**Computed work function and density of states near the Fermi level of films that contain ruthenium**

We calculated the work function and density of states near the Fermi level of 8 films that contain ruthenium with PBE, using VASP, and collected the results in the table below. Structural relaxation had been performed beforehand with PBEsol.

```
crystal          crystal structure                     film  work function (eV)  DOS within 0.2 eV of the Fermi level (states/eV per atom)
Ru2P(010)                     Pnma                    5.8 Å               4.859                                                      1.129
Al2CuRu(110)                  Cmme                    8.6 Å               4.639                                                      0.509
BaRu2P2(101)                I4/mmm                    7.6 Å               4.247                                                      0.766
IrRu(110)                   P4/mmm                    3.8 Å               5.277                                                      1.770
SrRu2As2(100)               I4/mmm                    8.3 Å               3.970                                                      0.825
Rh5Ru(100)                    C2/m                    5.7 Å               4.821                                                      1.354
Al3NiRu(100)                  I4mm                   10.7 Å               4.091                                                      0.465
TiTaRu2Ge2(001)                  –  12 Å, Ta at the surface               3.634                                                      0.601
```

The calculations placed IrRu(110) at the top of the range in density of states near the Fermi level, with 1.770 states/eV per atom, and Al3NiRu(100) at the bottom, with 0.465 states/eV per atom. The work function tended to rise with the density of states near the Fermi level. Against this tendency, the density of states near the Fermi level of SrRu2As2(100) (0.825 states/eV per atom) exceeded that of Al2CuRu(110) (0.509 states/eV per atom), while the work function of SrRu2As2(100), at 3.970 eV, was smaller than that of Al2CuRu(110), at 4.639 eV.